**Calculated elastic constant C11 and shear modulus for crystals that contain rhodium**

None of the numbers in this table were measured. They are the elastic constant C11 and shear modulus of 10 crystals that contain rhodium, computed with PET-OMat-S in UPET.

```
crystal     structure  C11 (GPa)  shear modulus (GPa)
Rh2WMo         P4/mmm        539               140.94
NiPtRh2          P3m1        375                82.66
Al2RhOs       Heusler        370               121.24
YRh3B           Pm-3m        337                93.54
Co6Ni5Rh         P3m1        330                91.03
Al6Pt3Rh         P3m1        229                67.76
Al4CoNiRh2     P4/mmm        197                58.08
CoCu4Ag2Rh     P4/nmm        186                39.49
Al3Rh            R-3m        163                54.82
Al3AgPtRh        P4mm        161                34.22
```

There is a general tendency in the table for a higher shear modulus to go along with a higher elastic constant C11. The tendency does not hold everywhere. Compared with NiPtRh2, YRh3B has a higher shear modulus (93.54 GPa against 82.66 GPa) but a lower elastic constant C11 (337 GPa against 375 GPa). No crystal here exceeds Rh2WMo in shear modulus, which reaches 140.94 GPa, and none falls below Al3AgPtRh, at 34.22 GPa.

One limitation applies throughout: calculations like these do not establish that each crystal can be made, and some are purely hypothetical.